### Calculated band gap, volume per atom and density of crystals of space group R-3m

Using r2SCAN in VASP, the band gap, volume per atom and density were calculated for 15 crystals of space group R-3m, and these values make up the table below. The column for mean atomic mass follows from the formula alone and is therefore not a calculated result.

| crystal | band gap (eV) | mean atomic mass (u) | volume per atom (Å³) | density (g/cm³) |
|---|---|---|---|---|
| SnO2 | 2.73 | 50 | 13.0 | 6.41 |
| P | 0.00 | 31 | 14.4 | 3.57 |
| TiO2 | 3.16 | 27 | 17.7 | 2.50 |
| Na2IF | 2.52 | 48 | 21.9 | 3.63 |
| K2BrF | 4.73 | 44 | 26.3 | 2.79 |
| In | 0.00 | 115 | 26.4 | 7.22 |
| ScAgTe2 | 0.61 | 102 | 26.9 | 6.29 |
| CrAuI2 | 0.00 | 126 | 27.4 | 7.63 |
| LaCuTe2 | 1.02 | 114 | 29.3 | 6.49 |
| SnSb2 | 0.00 | 121 | 29.4 | 6.83 |
| Na2IBr | 4.06 | 63 | 29.9 | 3.51 |
| Tl | 0.00 | 204 | 30.2 | 11.24 |
| Bi2Se3 | 0.82 | 131 | 30.2 | 7.20 |
| RbAgBr2 | 2.71 | 88 | 31.3 | 4.69 |
| I | 0.00 | 127 | 37.5 | 5.62 |

Of all the crystals in the table, Tl has the highest density at 11.24 g/cm³, while TiO2 has the lowest density at 2.50 g/cm³. Crystals with a higher mean atomic mass tend to have a higher density as well, although this is a general tendency and not a strict rule. One exception can be seen when comparing I with In. Although I has the higher mean atomic mass (127 u against 115 u), its density of 5.62 g/cm³ is lower than that of In, which is 7.22 g/cm³. The reason I is less dense than In, despite its heavier atoms, lies entirely in the space they occupy. The volume per atom of I is 37.5 Å³, compared with 26.4 Å³ for In, and because density equals mean atomic mass divided by volume per atom, this outweighs the difference in mass. A mean density of 3.66 g/cm³ is found for the 3 crystals that contain bromine, against 6.22 g/cm³ for all the others.